# Computed Fermi velocity and density of states near the Fermi level of selected crystals of two elements

Calculations with PBEsol in VASP supplied the Fermi velocity and density of states near the Fermi level shown below for 13 crystals of two elements.

| crystal | structure | mean Fermi velocity (×10⁵ m/s) | DOS within 0.2 eV of the Fermi level (states/eV per atom) |
|---|---|---|---|
| KS | P6_3/mmc | 0.7 | 3.24 |
| NiPd | P4/nmm | 2.7 | 1.39 |
| HfCu | R-3m | 3.3 | 1.12 |
| VSe | WC type | 3.1 | 0.86 |
| FeAg | Cmmm | 3.8 | 0.85 |
| CuS | NiAs type | 4.7 | 0.70 |
| CoGe2 | CdI2 type | 3.8 | 0.65 |
| InGe | I-4m2 | 10.4 | 0.49 |
| TlBi2 | P6/mmm | 10.7 | 0.47 |
| Al3Ir | R-3m | 6.3 | 0.40 |
| ScGa2 | P6/mmm | 5.7 | 0.38 |
| Al3Ag | Cu3Au type | 12.9 | 0.34 |
| Ag3Au | Fm-3m | 12.8 | 0.27 |

On the whole, the Fermi velocity is lower where the density of states near the Fermi level is higher. Compared with ScGa2, InGe has the higher density of states near the Fermi level (0.49 states/eV per atom against 0.38 states/eV per atom) and yet the higher Fermi velocity (10.4 ×10⁵ m/s against 5.7 ×10⁵ m/s).